The table lists the density, volume per atom and shear modulus of 15 crystals of space group Pmm2, as calculated at the SevenNet-0 level with SevenNet. It should be kept in mind that the synthesis of all these crystals is not demonstrated by such calculations, and some are known only on paper.

| crystal | density (g/cm³) | volume per atom (Å³) | shear modulus (GPa) |
|---|---|---|---|
| ErZrHf2 | 10.51 | 24.3 | 9.1 |
| In3Cu2Au2Sn | 10.13 | 20.2 | 9.1 |
| K2Al2TeSO2 | 2.95 | 22.8 | 9.1 |
| KScZr2O6 | 4.09 | 14.7 | 23.2 |
| Si5Ge6Sn | 4.20 | 22.9 | 25.4 |
| SiGe | 3.83 | 21.8 | 33.0 |
| AgPtMo2 | 12.98 | 15.8 | 36.9 |
| TaNb3Co12 | 10.03 | 12.1 | 37.4 |
| Fe2Ni2AuPt3 | 15.24 | 13.8 | 51.9 |
| MnCoNiPt | 12.46 | 12.2 | 62.4 |
| Fe2CoPt3Rh2 | 14.48 | 13.8 | 67.5 |
| TaNbP2 | 8.67 | 16.1 | 70.4 |
| PtIrWMo | 17.99 | 15.4 | 70.5 |
| KLaHf2O6 | 7.42 | 14.1 | 72.4 |
| VW2MoC4 | 11.44 | 10.2 | 129.9 |

Where the shear modulus is higher, the volume per atom is mostly smaller. Not every pair fits. For PtIrWMo the shear modulus is 70.5 GPa and the volume per atom is 15.4 Å³. For TaNb3Co12 they are 37.4 GPa and 12.1 Å³. The volume per atom of PtIrWMo is larger, although its shear modulus is higher. An exception is likewise recorded for Si5Ge6Sn relative to In3Cu2Au2Sn. The higher shear modulus belongs to Si5Ge6Sn, at 25.4 GPa against 9.1 GPa, yet a volume per atom of 22.9 Å³ is obtained for Si5Ge6Sn, which is larger than the 20.2 Å³ of In3Cu2Au2Sn. The mean shear modulus is 79.1 GPa for the 3 crystals that contain molybdenum and 39.2 GPa for those that do not.